**Calculated electron affinity and band gap of films that contain boron**

Calculations with PBE in VASP provide the electron affinity and band gap of 12 films that contain boron, which are set out in the table below.

| crystal | crystal structure | film | electron affinity (eV) | band gap (eV) |
|---|---|---|---|---|
| GaBSb2(11-20) | R3m | 8.1 Å | 4.311 | 0.30 |
| GaBPN(11-20) | R3m | 4.8 Å | 4.760 | 0.47 |
| InBP2(11-20) | – | 7 Å, P at the surface | 4.240 | 0.59 |
| GaBAs2(11-20) | R3m | 7.5 Å | 4.345 | 0.65 |
| In2B2P3N(11-20) | – | 7 Å, N at the surface | 3.793 | 0.80 |
| InBSbP(11-20) | P3m1 | 3.9 Å | 4.223 | 0.91 |
| AlB2SbP2(11-20) | P3m1 | 3.6 Å | 4.059 | 1.25 |
| AlBN2(010) | Cm | 6.8 Å | 2.750 | 1.84 |
| CsNa2BO3(100) | Pmmn | 14.7 Å | 2.072 | 2.03 |
| AlB3N4(11-20) | P3m1 | 5.4 Å | 3.027 | 2.44 |
| Al2BN3(100) | Cmc2_1 | 13.4 Å | 2.053 | 2.87 |
| BAsO4(100) | I-4 | 6.9 Å | 3.731 | 3.30 |

- Of all the crystals listed, GaBPN(11-20) shows the largest electron affinity (4.760 eV), while the smallest electron affinity belongs to Al2BN3(100) (2.053 eV).
- Broadly speaking, the electron affinity falls as the band gap rises in this set, so that crystals with a larger band gap mostly show a smaller electron affinity.
- An exception can be seen in BAsO4(100) compared with CsNa2BO3(100), since BAsO4(100) has a larger band gap (3.30 eV as opposed to 2.03 eV) but a larger electron affinity (3.731 eV as opposed to 2.072 eV).
- Taken as a group, the 3 crystals that contain gallium show a mean electron affinity of 4.472 eV, compared with 3.328 eV for the others.